Mean nearest-neighbour distance and minimum direct gap of films with (001) faces

Each row gives the calculated mean nearest-neighbour distance and minimum direct gap of one of 9 films with (001) faces (PBEsol, Quantum ESPRESSO).

```
crystal      crystal structure    film  mean nearest-neighbour distance (Å)  minimum direct gap (eV)
Cs2Te(001)                Pnma   5.7 Å                                3.596                      1.6
LiCl(001)            rock salt  15.4 Å                                2.485                      6.0
PbF2(001)             P4_12_12   8.0 Å                                2.247                      4.6
ZrSO(001)                P2_13  11.4 Å                                2.177                      2.0
CaTiO3(001)               Pnma   8.0 Å                                1.957                      2.3
HfTiO4(001)               P2/c  10.1 Å                                1.940                      2.3
BaWO4(001)              I4_1/a   6.3 Å                                1.931                      4.7
NbAlO4(001)               C2/m   6.2 Å                                1.865                      3.7
TiO2(001)               rutile   4.4 Å                                1.864                      1.5
```

Here mean nearest-neighbour distance and minimum direct gap vary without a clear connection. The mean nearest-neighbour distance hardly separates CaTiO3(001) (1.957 Å) from BaWO4(001) (1.931 Å), but the minimum direct gap does: 2.3 eV against 4.7 eV.